Films with (110) faces, mean nearest-neighbour distance, density of states near the Fermi level and net spin moment per atom from calculation

Calculations with LDA in VASP give the mean nearest-neighbour distance, density of states near the Fermi level and net spin moment per atom of the 10 films with (110) faces shown in the table.

```json
[
  {"crystal": "CoCuAg(110)", "crystal structure": "I4mm", "film": "3.7 Å", "mean nearest-neighbour distance (Å)": 2.376, "DOS within 0.2 eV of the Fermi level (states/eV per atom)": 0.7, "net moment per atom (μB)": 0.595},
  {"crystal": "AlFe2Co3(110)", "crystal structure": "–", "film": "12 Å, Al at the surface", "mean nearest-neighbour distance (Å)": 2.348, "DOS within 0.2 eV of the Fermi level (states/eV per atom)": 0.8, "net moment per atom (μB)": 1.458},
  {"crystal": "FeCo(110)", "crystal structure": "CsCl type", "film": "11.7 Å", "mean nearest-neighbour distance (Å)": 2.362, "DOS within 0.2 eV of the Fermi level (states/eV per atom)": 0.8, "net moment per atom (μB)": 2.142},
  {"crystal": "MnNi2Sb(110)", "crystal structure": "Heusler", "film": "4.2 Å", "mean nearest-neighbour distance (Å)": 2.443, "DOS within 0.2 eV of the Fermi level (states/eV per atom)": 0.8, "net moment per atom (μB)": 1.083},
  {"crystal": "Fe3NiB2(110)", "crystal structure": "Fmm2", "film": "7.0 Å", "mean nearest-neighbour distance (Å)": 2.012, "DOS within 0.2 eV of the Fermi level (states/eV per atom)": 0.9, "net moment per atom (μB)": 0.918},
  {"crystal": "Fe2CoNi(110)", "crystal structure": "P4/mmm", "film": "8.1 Å", "mean nearest-neighbour distance (Å)": 2.350, "DOS within 0.2 eV of the Fermi level (states/eV per atom)": 1.0, "net moment per atom (μB)": 1.901},
  {"crystal": "MnCo2Si(110)", "crystal structure": "Heusler", "film": "3.9 Å", "mean nearest-neighbour distance (Å)": 2.325, "DOS within 0.2 eV of the Fermi level (states/eV per atom)": 1.0, "net moment per atom (μB)": 1.041},
  {"crystal": "MnRh(110)", "crystal structure": "CsCl type", "film": "12.5 Å", "mean nearest-neighbour distance (Å)": 2.516, "DOS within 0.2 eV of the Fermi level (states/eV per atom)": 1.1, "net moment per atom (μB)": 1.914},
  {"crystal": "CeY2Te3(110)", "crystal structure": "–", "film": "8 Å, Y at the surface", "mean nearest-neighbour distance (Å)": 3.175, "DOS within 0.2 eV of the Fermi level (states/eV per atom)": 2.1, "net moment per atom (μB)": 0.168},
  {"crystal": "CeTe(110)", "crystal structure": "–", "film": "8 Å, Ce at the surface", "mean nearest-neighbour distance (Å)": 3.192, "DOS within 0.2 eV of the Fermi level (states/eV per atom)": 4.3, "net moment per atom (μB)": 0.643}
]
```

Across the table, net spin moment per atom does not follow mean nearest-neighbour distance in any evident way. Among these crystals the net spin moment per atom is largest for FeCo(110) (2.142 μB) and smallest for CeY2Te3(110) (0.168 μB). The 4 crystals that contain iron have a mean net spin moment per atom of 1.605 μB, the others one of 0.907 μB.